### Calculated ionisation energy, electron affinity, surface energy and band gap of films that contain yttrium

For each of 11 films that contain yttrium, the ionisation energy, electron affinity, surface energy and band gap were calculated with PBEsol using Quantum ESPRESSO 7.5 and are given in the table below.

```
crystal,crystal structure,film,ionisation energy (eV),electron affinity (eV),surface energy (J/m²),band gap (eV)
LaYO3(010),P2_1/m,7.5 Å,4.30,1.321,1.17,2.975
Y2O3(100),C2/m,11.3 Å,5.20,1.642,1.23,3.558
YCuO2(11-20),R-3m,7.0 Å,4.00,1.871,1.01,2.133
YAlO3(11-20),P3m1,8.3 Å,4.73,1.937,1.05,2.791
YScAl2N4(11-20),R-3m,6.2 Å,3.57,2.158,2.07,1.415
YScAlN3(11-20),P3m1,9.5 Å,3.21,2.296,2.07,0.914
Y2Si3N4O3(100),P-42_1m,3.8 Å,5.04,2.436,1.81,2.600
Y2ScAlN4(010),C2/m,4.9 Å,3.29,2.736,2.45,0.557
YScInN3(110),I4mm,9.3 Å,3.73,2.848,0.96,0.887
LiYS2(11-20),R-3m,7.7 Å,5.05,2.917,0.93,2.129
YNbO4(100),P2_1,5.1 Å,6.79,4.039,0.99,2.746
```

- The extremes of band gap are 3.558 eV for Y2O3(100) and 0.557 eV for Y2ScAlN4(010).
- Crystals with a higher ionisation energy mostly have a larger band gap as well.
- One exception is LiYS2(11-20) against LaYO3(010): LiYS2(11-20) has the higher ionisation energy (5.05 eV against 4.30 eV), yet its band gap is smaller (2.129 eV against 2.975 eV).
- Mean band gap: 0.943 eV for the 4 crystals that contain scandium, 2.705 eV for the rest.